LAK calculations in VASP give the net spin moment per atom and formation energy shown below for 16 crystals of three elements.

| crystal | structure | net moment per atom (μB) | formation energy (eV/atom) |
|---|---|---|---|
| MnAuSb | I-4m2 | 0.00 | -0.18 |
| NbCo2Ir | Heusler | 1.16 | -0.20 |
| EuAl2In2 | Imm2 | 1.41 | -0.24 |
| NbCo2Pt | Heusler | 0.94 | -0.25 |
| MnPdSb | I-4m2 | 0.00 | -0.40 |
| NbAlCo2 | Heusler | 0.50 | -0.42 |
| Mn2TeSe | P3m1 | 2.50 | -0.76 |
| HfCr2N3 | I4/mmm | 0.99 | -1.13 |
| BaRuO3 | cubic perovskite | 0.52 | -2.14 |
| InCoF4 | P-43m | 0.38 | -2.29 |
| LaFeO3 | cubic perovskite | 0.97 | -2.80 |
| TiInF4 | P-43m | 0.17 | -2.87 |
| K2CrF6 | Fm-3m | 0.22 | -3.03 |
| Rb2CrF6 | Fm-3m | 0.22 | -3.05 |
| LaMnO3 | cubic perovskite | 0.80 | -3.08 |
| GdScO3 | P3m1 | 1.40 | -3.70 |

Mean net spin moment per atom: 0.25 μB for the 4 crystals that contain fluorine, 0.93 μB for the others. No clear link between the formation energy and the net spin moment per atom appears here.